Effective electron mass and density for crystals that contain tin

For 9 crystals that contain tin we ran r2SCAN calculations in GPAW. The table shows the resulting effective electron mass and density. We list the mean atomic mass for reference. It is obtained from the formula alone.

```
crystal      structure  mean atomic mass (u)  electron mass (mₑ)  density (g/cm³)
Ga2SnTe          I-42d                  96.4               0.025             5.37
SrCaSn2O6       P4/mmm                  46.1               0.236             5.84
GeSnSeS            R3m                  75.6               0.270             5.13
ZrSnPb2O6       P4/mmm                  72.0               0.296             8.62
Rb2SnI4BrCl       I4mm                 101.4               0.310             4.16
Na2SrSnS4        I-42m                  47.6               0.346             3.10
K2GeSnI6            Pm                 103.1               0.353             3.91
Cs2SnBr6         Fm-3m                  96.0               0.422             4.34
K2SnCl6         P4/mnc                  45.5               0.630             2.73
```

On the whole, a larger effective electron mass goes with a lower density in this table. Expect some exceptions. Compare ZrSnPb2O6 with Ga2SnTe: ZrSnPb2O6 has a larger effective electron mass (0.296 mₑ versus 0.025 mₑ), and still its density of 8.62 g/cm³ is higher than the 5.37 g/cm³ of Ga2SnTe. ZrSnPb2O6 comes out on top in density, at 8.62 g/cm³, while K2SnCl6 sits at the bottom with 2.73 g/cm³.